Results for crystals that contain palladium, Drude plasma energy, c-axis phonon-limited resistivity at 300 K and density of states near the Fermi level

This log entry collects the Drude plasma energy, c-axis phonon-limited resistivity at 300 K and density of states near the Fermi level of 15 crystals that contain palladium, calculated at the PBEsol level in the unnamed plane-wave code.

```
crystal,structure,Drude plasma energy (eV),c-axis phonon-limited resistivity at 300 K (μΩ cm),DOS within 0.2 eV of the Fermi level (states/eV per atom)
Na2PdH2,I4/mmm,2.51,208.70,0.1
PdPtGe,I-4m2,6.78,4.26,0.3
PdIrO2,R-3m,2.95,330.94,0.3
Cu3Pd,I4/mmm,7.04,1.92,0.3
InAuPdSb,P3m1,5.93,22.31,0.3
InAu2Pd,P3m1,6.31,11.86,0.4
In2AuPd2,P3m1,6.41,20.72,0.4
AuPdSnSb,P3m1,6.45,20.52,0.4
PdSb,NiAs type,6.77,15.93,0.5
NiAuPdSn,P3m1,4.76,20.56,0.5
Ti2Pd,I4/mmm,4.52,18.00,0.6
Y3Zn2Pd,P4/mmm,3.61,71.12,0.7
Nb2Pd,P4/nmm,4.91,30.76,0.8
In2Ni3Pd,P-6m2,3.67,64.36,0.9
Pd3Pt,I4/mmm,6.73,13.04,2.0
```

- Sorting by c-axis phonon-limited resistivity at 300 K roughly reverses the order by Drude plasma energy, with a higher c-axis phonon-limited resistivity at 300 K usually meaning a lower Drude plasma energy.
- An exception is InAuPdSb against Ti2Pd. Its c-axis phonon-limited resistivity at 300 K is higher (22.31 μΩ cm against 18.00 μΩ cm), yet its Drude plasma energy is higher (5.93 eV against 4.52 eV).
- Also off the trend are AuPdSnSb and InAu2Pd. The c-axis phonon-limited resistivity at 300 K of AuPdSnSb is higher (20.52 μΩ cm against 11.86 μΩ cm), while its Drude plasma energy is higher than that of InAu2Pd (6.45 eV against 6.31 eV).
- At the top of the range sits Cu3Pd, with a Drude plasma energy of 7.04 eV. Na2PdH2 is at the bottom with 2.51 eV.
- The 3 crystals that contain antimony have a mean Drude plasma energy of 6.38 eV, against 5.02 eV for the rest.